## Calculated densities of states near the Fermi level across crystals that contain niobium

Here we have 15 crystals that contain niobium. Their densities of states near the Fermi level were computed with LDA (VWN), using FLEUR. Before these calculations, the crystal structures were relaxed with a different method, PBEsol. The mean atomic mass simply comes from the formula and is not an output of the calculations.

```json
[
  {"crystal": "Ba2TiNbO6", "structure": "Fm-3m", "mean atomic mass (u)": 51, "DOS within 0.2 eV of the Fermi level (states/eV per atom)": 0.214},
  {"crystal": "NbAl2Co", "structure": "I-4m2", "mean atomic mass (u)": 51, "DOS within 0.2 eV of the Fermi level (states/eV per atom)": 0.762},
  {"crystal": "ZrTi2NbSi4", "structure": "Pmmm", "mean atomic mass (u)": 49, "DOS within 0.2 eV of the Fermi level (states/eV per atom)": 0.577},
  {"crystal": "TaNbCr4", "structure": "F-43m", "mean atomic mass (u)": 80, "DOS within 0.2 eV of the Fermi level (states/eV per atom)": 1.112},
  {"crystal": "Ti2NbCN2", "structure": "P3m1", "mean atomic mass (u)": 38, "DOS within 0.2 eV of the Fermi level (states/eV per atom)": 0.380},
  {"crystal": "ZrNbSi2N4", "structure": "Cmmm", "mean atomic mass (u)": 37, "DOS within 0.2 eV of the Fermi level (states/eV per atom)": 0.393},
  {"crystal": "Ta4Nb2N3", "structure": "C2/m", "mean atomic mass (u)": 106, "DOS within 0.2 eV of the Fermi level (states/eV per atom)": 0.367},
  {"crystal": "Ti2NbAs2C", "structure": "P3m1", "mean atomic mass (u)": 58, "DOS within 0.2 eV of the Fermi level (states/eV per atom)": 0.658},
  {"crystal": "ZrNbCl6", "structure": "Fm-3m", "mean atomic mass (u)": 50, "DOS within 0.2 eV of the Fermi level (states/eV per atom)": 0.618},
  {"crystal": "NbCo2", "structure": "cubic Laves", "mean atomic mass (u)": 70, "DOS within 0.2 eV of the Fermi level (states/eV per atom)": 1.560},
  {"crystal": "NbPS", "structure": "Immm", "mean atomic mass (u)": 52, "DOS within 0.2 eV of the Fermi level (states/eV per atom)": 0.608},
  {"crystal": "Ta2NbN3", "structure": "P-62m", "mean atomic mass (u)": 83, "DOS within 0.2 eV of the Fermi level (states/eV per atom)": 0.128},
  {"crystal": "Ta3Nb", "structure": "P4/mmm", "mean atomic mass (u)": 159, "DOS within 0.2 eV of the Fermi level (states/eV per atom)": 1.381},
  {"crystal": "NbWGe4", "structure": "P4/mmm", "mean atomic mass (u)": 95, "DOS within 0.2 eV of the Fermi level (states/eV per atom)": 0.310},
  {"crystal": "Ti2NbP2C", "structure": "P3m1", "mean atomic mass (u)": 44, "DOS within 0.2 eV of the Fermi level (states/eV per atom)": 0.600}
]
```

At one end of the density of states near the Fermi level range we find NbCo2 with 1.560 states/eV per atom, and at the other end Ta2NbN3 with 0.128 states/eV per atom. In this table, the density of states near the Fermi level and the mean atomic mass show no clear relation to each other. The 4 crystals that contain nitrogen have a mean density of states near the Fermi level of 0.317 states/eV per atom, and the others one of 0.764 states/eV per atom.